### Computed elastic constant C13 and formation energy for crystals that contain gallium

The table lists the calculated elastic constant C13 and formation energy of 6 crystals that contain gallium, obtained with PBEsol in VASP 6.6.1. The column of mean atomic mass comes from the formula, not from the calculations.

| crystal | structure | C13 (GPa) | mean atomic mass (u) | formation energy (eV/atom) |
|---|---|---|---|---|
| AlGaAg2O4 | P-3m1 | 80 | 47 | -1.6873 |
| Mg2GaCuSe4 | I-42m | 49 | 62 | -0.8102 |
| Sc3GaN4 | P4/mmm | 128 | 33 | -1.5709 |
| GaIn5Sb6 | P3m1 | 23 | 115 | -0.0581 |
| Ga4InN5 | I-4 | 140 | 46 | -0.4827 |
| Ga2InP3 | I-4m2 | 58 | 58 | -0.3165 |

Crystals with a higher mean atomic mass tend to have a lower elastic constant C13. Against this tendency, Ga4InN5 has a higher mean atomic mass than Sc3GaN4 (46 u and 33 u) and still a higher elastic constant C13 (140 GPa and 128 GPa). The elastic constant C13 ranges from 23 GPa for GaIn5Sb6 to 140 GPa for Ga4InN5.